# Table of maximum atomic spin moment, volume per atom and density for crystals of three elements

PBEsol calculations in VASP 6.6.1 give the maximum atomic spin moment, volume per atom and density shown below for 15 crystals of three elements. The mean atomic mass is not a calculated result but follows from the formula.

```
crystal   structure  max. spin moment of an atom (μB)  volume per atom (Å³)  mean atomic mass (u)  density (g/cm³)
MnNi2Sb       Pm-3m                               3.5                 13.81                 73.52             8.84
Mg3Mn2Ni     P4/mmm                               3.2                 15.24                 40.25             4.38
Ti4FeS8       F-43m                               2.7                 18.09                 38.75             3.56
LiCrS2         C2/m                               2.7                 14.91                 30.76             3.43
Fe6CoNi      P4/mmm                               2.6                 11.02                 56.59             8.53
CrTlS2         R-3m                               2.6                 20.96                 80.12             6.35
Mn4Al5Fe     P4/mmm                               2.2                 12.44                 41.05             5.48
Cr2CoRh     Heusler                               2.0                 12.22                 66.46             9.03
Mn2NF          R-3m                               1.9                 10.13                 35.72             5.85
Ni2P2O7      P2_1/c                               1.6                 10.21                 26.48             4.31
CrFeB2       Pmc2_1                               1.4                  8.02                 32.37             6.70
In2CoNi2       P3m1                               1.2                 15.33                 81.19             8.79
Fe6NiPt       P-6m2                               1.2                 10.80                 73.61            11.32
LiVO2        P4/mmm                               1.1                  8.07                 22.47             4.63
LiCuO2         R-3m                               0.9                  8.56                 25.62             4.97
```

CrTlS2 shows the largest volume per atom here (20.96 Å³), while CrFeB2 shows the smallest (8.02 Å³). Broadly, a crystal with a larger maximum atomic spin moment also has a larger volume per atom. One case against the tendency is Fe6CoNi versus In2CoNi2: maximum atomic spin moment 2.6 μB against 1.2 μB, but volume per atom 11.02 Å³ against 15.33 Å³, so the volume per atom of Fe6CoNi is smaller. Crystals that contain sulfur (3 in all) average 17.99 Å³ in volume per atom, against 11.32 Å³ for the remaining ones.